**Properties of crystals that contain magnesium: minimum direct gaps**

Listed here are 13 crystals that contain magnesium with their minimum direct gaps. The values were calculated with revPBE, using GPAW. The calculations start from structures relaxed beforehand with r2SCAN. Mean atomic masses are derived from the formulae, not from the calculations.

| crystal | structure | mean atomic mass (u) | minimum direct gap (eV) |
|---|---|---|---|
| MgHfCdGeO6 | R3 | 48.4 | 3.160 |
| MgCdWGeO6 | R3 | 48.9 | 1.869 |
| MgCO3 | R-3c | 16.9 | 5.779 |
| MgZn2CdS4 | Amm2 | 49.5 | 2.013 |
| Mg2ScNbO6 | P4/mmm | 28.2 | 1.873 |
| MgCdS2 | R-3m | 50.2 | 1.677 |
| MgO | zinc blende | 20.2 | 3.791 |
| MgCdSeS | Pmm2 | 61.9 | 1.733 |
| MgCdSiGeO6 | R3 | 33.3 | 2.846 |
| MgF2 | rutile | 20.8 | 7.297 |
| MgCdSeS | P3m1 | 61.9 | 1.575 |
| MgCdGePbO6 | R3 | 51.3 | 0.770 |
| MgZn5Se3S3 | P3m1 | 57.0 | 1.739 |

A higher mean atomic mass generally goes with a smaller minimum direct gap in this table, with some exceptions. Compared with MgCdGePbO6, MgCdSeS (Pmm2) has the higher mean atomic mass (61.9 u against 51.3 u) and yet the larger minimum direct gap (1.733 eV against 0.770 eV). MgHfCdGeO6 and Mg2ScNbO6 also depart from the tendency: MgHfCdGeO6 has the higher mean atomic mass (48.4 u against 28.2 u), yet its minimum direct gap of 3.160 eV is larger than the 1.873 eV of Mg2ScNbO6. In this table the largest minimum direct gap belongs to MgF2 (7.297 eV) and the smallest to MgCdGePbO6 (0.770 eV). A mean minimum direct gap of 1.955 eV is found for the 8 crystals that contain cadmium, and one of 4.096 eV for the remainder.